### Band gaps across crystals that contain selenium, calculated values

I ran PBE calculations in Elk for 14 crystals that contain selenium and collected their band gaps in the table below. The mean atomic mass in the table is not a calculated result. It follows directly from the chemical formula. Measured band gaps are usually larger than those calculated with PBE.

| crystal | mean atomic mass (u) | band gap (eV) |
|---|---|---|
| ZnHgSeS (R3m) | 94.25 | 0.0 |
| Hg4TeSe3 (P-43m) | 145.86 | 0.0 |
| Hg4TeSe2S (P3m1) | 140.00 | 0.0 |
| MgHg2Te2Se (P3m1) | 126.61 | 0.0 |
| Hg2TeSe (P3m1) | 151.94 | 0.0 |
| Cd2TeSe (P3m1) | 107.85 | 0.2 |
| CuBiSeO (P4/nmm) | 91.87 | 0.3 |
| Pb4Se3S (Pm-3m) | 137.22 | 0.3 |
| Zn2TeSe (P3m1) | 84.33 | 0.4 |
| CdSe (wurtzite) | 95.69 | 0.5 |
| TaCu3Se2S2 (Cmm2) | 74.21 | 1.7 |
| Ca3Se2S (P3m1) | 51.71 | 2.0 |
| SiSeS (I2_12_12_1) | 46.37 | 2.5 |
| Li2Se (antifluorite) | 30.95 | 3.0 |

In general, a higher mean atomic mass goes with a smaller band gap in this set, with some exceptions. I find that Pb4Se3S and ZnHgSeS break the tendency. Pb4Se3S has the higher mean atomic mass (137.22 u to 94.25 u), while its band gap, 0.3 eV, is larger than that of ZnHgSeS, 0.0 eV. CdSe and CuBiSeO do not follow the tendency either. With 95.69 u against 91.87 u, CdSe has the higher mean atomic mass, but its band gap is larger, at 0.5 eV compared with 0.3 eV for CuBiSeO. Crystals that contain mercury (5 of them) average 0.0 eV in band gap, while the remaining ones average 1.2 eV.